The table lists the lattice parameter b, density and band gap of 9 crystals of space group P-1, calculated with PBE in SIESTA 5.4.2. The mean atomic mass is not a calculated result. It follows from the chemical formula.

```
crystal      mean atomic mass (u)   b (Å)  density (g/cm³)  band gap (eV)
La4Sc3InO12                 49.87  5.8843            5.988          4.042
SrCaMg2O8                   25.36  5.2418            3.490          2.792
CaGe2O5                     33.17  5.6475            4.612          2.162
SiGe2SnO8                   35.00  5.3930            5.701          0.923
MnP4                        35.77  5.8597            4.004          0.380
AlCu                        45.26  6.3832            5.330          0.000
TaW12Mo                    177.36  5.2926           18.097          0.000
Hf2TiNbO8                   52.15  5.7242            7.152          0.000
Ta2NbWO8                    63.89  5.6959            8.983          0.000
```

TaW12Mo has the highest density in the table (18.097 g/cm³), and SrCaMg2O8 has the lowest density (3.490 g/cm³). A higher mean atomic mass tends to come with a higher density. Compare MnP4 and CaGe2O5. With 35.77 u, the mean atomic mass of MnP4 is higher than the 33.17 u of CaGe2O5, yet its density, 4.004 g/cm³, is lower than 4.612 g/cm³. Density is mean atomic mass over volume per atom. For MnP4, the volume per atom is 14.8 Å³, against 11.9 Å³ for CaGe2O5. This is why MnP4 is the less dense of the two, even though its atoms are heavier.

With PBE, calculated band gaps usually come out smaller than in experiment. The densities here are likely slightly too low, since PBE usually overestimates volumes a little. Some of these crystals exist only on paper. Calculations like these cannot tell whether each of them can be made.